Logged here are 12 crystals that contain gallium with their band gaps, computed at the vdW-DF-C09 level using SIESTA. The crystal structures had been relaxed beforehand with PBEsol. Unlike the other columns, the mean atomic mass is not a computed quantity but follows from the formula.

```
crystal              band gap (eV)  mean atomic mass (u)
AlGa2As3 (Imm2)               0.93                  65.2
GaOs3 (Fm-3m)                 0.00                 160.1
Sc3Ga2N5 (I4/mmm)             0.15                  34.4
GaP (zinc blende)             1.52                  50.3
AlGa2SbAs2 (Pmn2_1)           0.56                  73.0
GaInSbN (R3m)                 0.00                  80.1
YScGaAu (P-43m)               0.00                 100.1
Al2GaF9 (P4/mmm)              4.90                  24.6
GaIn2P3 (Cmcm)                0.00                  65.4
Al2Ga2P3Cl3 (C2)              1.17                  39.3
Al5GaN6 (P31m)                3.86                  24.1
Ti2GaC (P6_3/mmc)             0.00                  44.4
```

Taken across the table, the crystals with the higher mean atomic mass mostly show the smaller band gap. It does not hold for AlGa2SbAs2 against Ti2GaC: mean atomic mass 73.0 u against 44.4 u, but band gap 0.56 eV against 0.00 eV, so the band gap of AlGa2SbAs2 is larger. Averaged over the 5 crystals that contain aluminium, the band gap is 2.28 eV. For the remainder the average is 0.24 eV.